**Computed density, maximum zone-centre phonon frequency without LO shift and mean nearest-neighbour distance across crystals of space group I4/mcm**

Below are the calculated density, maximum zone-centre phonon frequency without LO shift and mean nearest-neighbour distance of 11 crystals of space group I4/mcm. All values were obtained with PBE in GPAW 26.7.0.

| crystal | density (g/cm³) | max. phonon at Γ, no LO shift (cm⁻¹) | mean nearest-neighbour distance (Å) |
|---|---|---|---|
| AlTlH4 | 5.4 | 1812 | 1.91 |
| SrTiO3 | 5.0 | 793 | 2.11 |
| YAlO3 | 5.3 | 774 | 1.98 |
| Ga2Pd | 8.1 | 233 | 2.67 |
| InSe | 5.6 | 219 | 2.84 |
| LiInTe2 | 5.3 | 185 | 3.00 |
| NaInTe2 | 5.1 | 182 | 3.03 |
| KInTe2 | 4.7 | 178 | 3.07 |
| InTe | 6.1 | 177 | 3.04 |
| RbInTe2 | 4.9 | 176 | 3.08 |
| CdPbTe2 | 7.8 | 150 | 3.04 |

AlTlH4 shows the highest maximum zone-centre phonon frequency without LO shift, 1812 cm⁻¹, while CdPbTe2 shows the lowest maximum zone-centre phonon frequency without LO shift, 150 cm⁻¹. In most cases, a larger mean nearest-neighbour distance goes with a lower maximum zone-centre phonon frequency without LO shift. The tendency does not hold for KInTe2 and CdPbTe2. Although KInTe2 has the larger mean nearest-neighbour distance, 3.07 Å compared with 3.04 Å, its maximum zone-centre phonon frequency without LO shift of 178 cm⁻¹ is higher than the 150 cm⁻¹ of CdPbTe2. Averaged over the 6 crystals that contain tellurium, the maximum zone-centre phonon frequency without LO shift is 175 cm⁻¹, against 766 cm⁻¹ for the rest.